Point defects in crystals that contain antimony: distance to the site's neighbours, density of states near the Fermi level and change in volume per atom

Each row holds one of 17 point defects in crystals that contain antimony. The columns give the distance to the site's neighbours, density of states near the Fermi level and change in volume per atom, calculated with PBE in VASP.

\begin{tabular}{lrrrrr}
\hline
crystal & crystal structure & defect & mean distance to neighbours (Å) & DOS within 0.4 eV of the Fermi level (states/eV per atom) & change in volume (\%) \\
\hline
GaInSb2 & R3m & 25\% Pb & 3.015 & 0.21 & 5.05 \\
In5Sb4As & R3m & 25\% Te & 2.973 & 0.26 & 3.86 \\
Hf2CuSb3 & P-4m2 & Pb-doped, cell of 24 atoms & 3.008 & 0.49 & 2.87 \\
GaInSbAs & R3m & 12.5\% Te & 2.882 & 0.11 & 2.38 \\
In2SbAs & P4mm & Se-doped, cell of 32 atoms & 2.423 & 0.45 & 1.82 \\
Ga2InSb2P & P3m1 & Te-doped, cell of 24 atoms & 2.842 & 0.15 & 1.60 \\
Ga3Sb2As & P3m1 & Te-doped, cell of 24 atoms & 2.778 & 0.13 & 1.59 \\
GaIn4Sb5 & R3m & 6.67\% Te & 2.981 & 0.13 & 1.31 \\
TiCuSb & P6\_3/mmc & Hf-doped, cell of 36 atoms & 3.003 & 0.95 & 0.84 \\
Ag3Sb & Pmm2 & 4.17\% Cd & 3.093 & 0.31 & 0.81 \\
ZnSiSb2 & P3m1 & 25\% Ga & 2.711 & 0.22 & 0.16 \\
AuSb2 & Pa-3 & 12.5\% Zn & 2.801 & 0.42 & -0.42 \\
NbSb2 & C2/m & 8.33\% W & 2.926 & 0.28 & -0.45 \\
Sb & C2/m & 3.12\% Sn, −1\% biaxial strain in the (10-10) plane & 2.972 & 0.24 & -0.52 \\
In2Bi3Sb & P-6m2 & Ge-doped, cell of 24 atoms & 3.024 & 0.58 & -1.27 \\
NiSb3 & Im-3 & 25\% Fe & 2.536 & 0.42 & -1.53 \\
Ga2InSbP2 & P3m1 & Mg-doped, cell of 24 atoms & 2.650 & 0.13 & -2.34 \\
\hline
\end{tabular}

In this table, the density of states near the Fermi level does not follow the distance to the site's neighbours in any clear way. The 6 crystals that contain gallium have a mean density of states near the Fermi level of 0.14 states/eV per atom. The other crystals have a mean of 0.42 states/eV per atom.